The table lists the Young's modulus and lattice parameter a of 9 crystals of space group Pc that contain nitrogen, as calculated with MACE-MPA-0 in MACE 0.3.16.

<table>
<tr><th>crystal</th><th>Young's modulus (GPa)</th><th>a (Å)</th></tr>
<tr><td>Li2GeSnN2O2</td><td>112</td><td>5.272</td></tr>
<tr><td>TaNbN2</td><td>399</td><td>4.100</td></tr>
<tr><td>Mg2SiGeN4</td><td>228</td><td>5.134</td></tr>
<tr><td>Zn2SiGeN4</td><td>255</td><td>5.171</td></tr>
<tr><td>GaInAsN</td><td>71</td><td>6.370</td></tr>
<tr><td>AlGa2InAs2N2</td><td>87</td><td>6.223</td></tr>
<tr><td>Ta2Nb4C3N3</td><td>301</td><td>5.972</td></tr>
<tr><td>Mg2GeSnN4</td><td>164</td><td>5.403</td></tr>
<tr><td>Cd2SiSnN4</td><td>143</td><td>5.587</td></tr>
</table>

The lattice parameter a ranges from 4.100 Å for TaNbN2 to 6.370 Å for GaInAsN. The lattice parameter a mostly decreases as the Young's modulus increases. This does not hold for Ta2Nb4C3N3 and Li2GeSnN2O2. The Young's modulus of Ta2Nb4C3N3 is higher, 301 GPa against 112 GPa, while its lattice parameter a is larger, 5.972 Å against 5.272 Å.